For 7 films that contain antimony, I calculated the ionisation energy and surface energy with PBE as implemented in PySCF. The results are collected in the following table.

| crystal | crystal structure | film | ionisation energy (eV) | surface energy (J/m²) |
|---|---|---|---|---|
| GaInSbAs(11-20) | P3m1 | 4.4 Å | 5.127 | 0.227 |
| BiSb(11-20) | R3m | 9.0 Å | 4.372 | 0.289 |
| In2SbAs(11-20) | R3m | 4.5 Å | 4.889 | 0.297 |
| AlInBiSb(11-20) | R3m | 9.2 Å | 4.465 | 0.355 |
| AlIn2Sb2As(11-20) | P3m1 | 6.7 Å | 4.803 | 0.438 |
| AlGaSbAs(11-20) | P3m1 | 6.3 Å | 4.966 | 0.480 |
| Al2SbAs(11-20) | R3m | 10.6 Å | 5.009 | 0.568 |

Within this set, the ionisation energy and the surface energy vary without any evident connection.